Density, net spin moment per atom and volume per atom for crystals of three elements

For 6 crystals of three elements, I calculated the density, net spin moment per atom and volume per atom with PBE, using CP2K. The values are collected below. Unlike the other columns, the mean atomic mass is taken from the formula rather than from any calculation.

| crystal | structure | density (g/cm³) | net moment per atom (μB) | volume per atom (Å³) | mean atomic mass (u) |
|---|---|---|---|---|---|
| Ti2FeCo | Heusler | 6.624 | 0.2 | 13.2 | 52.63 |
| MgCuO2 | R-3m | 5.030 | 0.2 | 9.9 | 29.96 |
| NbCo6Mo | P-6m2 | 9.516 | 0.3 | 11.8 | 67.81 |
| HfVSe4 | P4/mmm | 6.877 | 0.3 | 21.9 | 90.89 |
| Mn3NiN | P4/mmm | 7.291 | 1.0 | 10.8 | 47.50 |
| FeBO3 | R-3c | 4.059 | 1.0 | 9.4 | 22.93 |

On the whole, the volume per atom follows the mean atomic mass: where the mean atomic mass is higher, the volume per atom is usually larger too. One departure from the trend: NbCo6Mo has a higher mean atomic mass than Ti2FeCo (67.81 u versus 52.63 u), while its volume per atom is smaller (11.8 Å³ versus 13.2 Å³). At the upper end of the volume per atom values is HfVSe4 with 21.9 Å³. At the lower end is FeBO3 with 9.4 Å³.